For 9 crystals that contain indium, the volume per atom, formation energy and density of states near the Fermi level were calculated with WC in SIESTA and collected in the table below.

```
crystal            volume per atom (Å³)  formation energy (eV/atom)  DOS within 0.2 eV of the Fermi level (states/eV per atom)
Al2In (CdI2 type)                  19.8                      0.1408                                                       0.43
InSi (I-4m2)                       21.2                      0.3655                                                       0.48
In2NiAuPd2 (P3m1)                  16.2                     -0.3187                                                       0.44
InNi4Bi (F-43m)                    14.3                      0.1770                                                       0.67
In4NiAu (P4/mmm)                   21.5                     -0.1261                                                       0.38
InP (I4/mcm)                       20.7                      0.2067                                                       0.56
Ti2InC (P6_3/mmc)                  14.8                     -0.7845                                                       0.31
GaIn2SbAs2 (P3m1)                  28.9                     -0.1262                                                       0.08
In2NiAg2Au (P3m1)                  17.3                     -0.0230                                                       0.31
```

The highest density of states near the Fermi level in the table belonged to InNi4Bi (0.67 states/eV per atom), the lowest to GaIn2SbAs2 (0.08 states/eV per atom). A higher formation energy tended to go with a higher density of states near the Fermi level in this table. In2NiAg2Au and In2NiAuPd2 did not fit this. The formation energy of In2NiAg2Au was higher (-0.0230 eV/atom against -0.3187 eV/atom), but its density of states near the Fermi level, 0.31 states/eV per atom, was lower than the 0.44 states/eV per atom of In2NiAuPd2. InSi compared with InNi4Bi is an exception too. Although the formation energy of InSi is higher (0.3655 eV/atom against 0.1770 eV/atom), its density of states near the Fermi level is lower: 0.48 states/eV per atom against 0.67 states/eV per atom.